Crystals that contain phosphorus: calculated mean nearest-neighbour distance, band gap and shear modulus

For 9 crystals that contain phosphorus, the mean nearest-neighbour distance, band gap and shear modulus given below were computed with the unnamed plane-wave code at the r2SCAN level.

```
crystal      structure  mean nearest-neighbour distance (Å)  band gap (eV)  shear modulus (GPa)
Zn2CdSb2P4       P-42m                               2.5801          0.000                  8.1
AlInAsP           P3m1                               2.4792          1.341                 37.5
AlGaIn2P4           Pm                               2.4123          1.561                 42.2
Hf2PC            P-3m1                               2.4115          0.000                 86.3
Al2Ga2As3P        Fmm2                               2.4071          1.614                 48.1
Al2Ga2AsP3        Fmm2                               2.3770          1.734                 52.2
CrP          NiAs type                               2.3144          0.000                154.1
Al3PN2            P3m1                               1.9648          0.000                 74.1
GaIn2B3P3N3       P31m                               1.8067          0.312                 93.2
```

The shear modulus ranges from 8.1 GPa for Zn2CdSb2P4 to 154.1 GPa for CrP. A higher shear modulus is, for the most part, accompanied by a smaller mean nearest-neighbour distance. One departure from the trend concerns Hf2PC and Al2Ga2AsP3: the shear modulus of Hf2PC is higher (86.3 GPa versus 52.2 GPa), yet its mean nearest-neighbour distance (2.4115 Å) is larger than that of Al2Ga2AsP3 (2.3770 Å).